Crystals that contain carbon: calculated densities of states near the Fermi level

The table gives the densities of states near the Fermi level calculated for 7 crystals that contain carbon. The calculations were performed with VASP at the r2SCAN+rVV10 level. The atomic positions and cell parameters had been optimized with rev-vdW-DF2 before these calculations were performed. The mean atomic mass was obtained from the formula and not from the calculations.

| crystal | structure | DOS within 0.2 eV of the Fermi level (states/eV per atom) | mean atomic mass (u) |
|---|---|---|---|
| GePb5C4 | R3m | 0.18 | 115.7 |
| GePb4C3 | R3m | 0.21 | 117.2 |
| SnC | Imm2 | 0.25 | 65.4 |
| Te3CO | Cm | 0.29 | 82.2 |
| TaSi4Ge2C3 | R3m | 0.32 | 47.5 |
| Sn2Te2C | I4/mmm | 0.35 | 100.9 |
| CrPC | R-3m | 0.47 | 31.7 |

The highest density of states near the Fermi level in the table is found for CrPC (0.47 states/eV per atom), and the lowest for GePb5C4 (0.18 states/eV per atom). In most cases, the density of states near the Fermi level is lower where the mean atomic mass is higher. Contrary to this tendency, Sn2Te2C has a higher mean atomic mass than SnC (100.9 u against 65.4 u), while its density of states near the Fermi level is higher (0.35 states/eV per atom against 0.25 states/eV per atom). The 3 crystals that contain germanium have a mean density of states near the Fermi level of 0.24 states/eV per atom, compared with 0.34 states/eV per atom for the others.